## Volume per atom, product of resistivity and mean free path and density, crystals that contain beryllium

For 10 crystals that contain beryllium, volume per atom, product of resistivity and mean free path and density as calculated with PBE using VASP 6.6.1.

```
crystal           volume per atom (Å³)  resistivity × mean free path (×10⁻¹⁶ Ω m²)  density (g/cm³)
TiBe3 (Immm)                     10.58                                        8.75            2.940
ZrBe5 (R32)                      11.69                                       17.83            3.227
TiBe (Imma)                      12.70                                       11.29            3.718
Ti3Be (Immm)                     15.10                                       14.93            4.195
ZrBe (C2/m)                      16.29                                       15.27            5.109
BeAl2Ni3 (P-3m1)                 11.17                                        6.75            5.922
Be2AlNi3 (P-3m1)                 10.10                                        6.86            6.055
BeNi (CsCl type)                  8.91                                        6.78            6.312
BeCo (CsCl type)                  8.70                                        4.83            6.483
BePd (CsCl type)                 11.32                                        7.87            8.468
```

Of all entries, ZrBe5 has the largest product of resistivity and mean free path and BeCo the smallest product of resistivity and mean free path, with 17.83 ×10⁻¹⁶ Ω m² and 4.83 ×10⁻¹⁶ Ω m². Where product of resistivity and mean free path is larger, volume per atom is mostly larger as well. For ZrBe5 the product of resistivity and mean free path is larger than for Ti3Be (17.83 ×10⁻¹⁶ Ω m², 14.93 ×10⁻¹⁶ Ω m²), but the volume per atom is smaller (11.69 Å³, 15.10 Å³).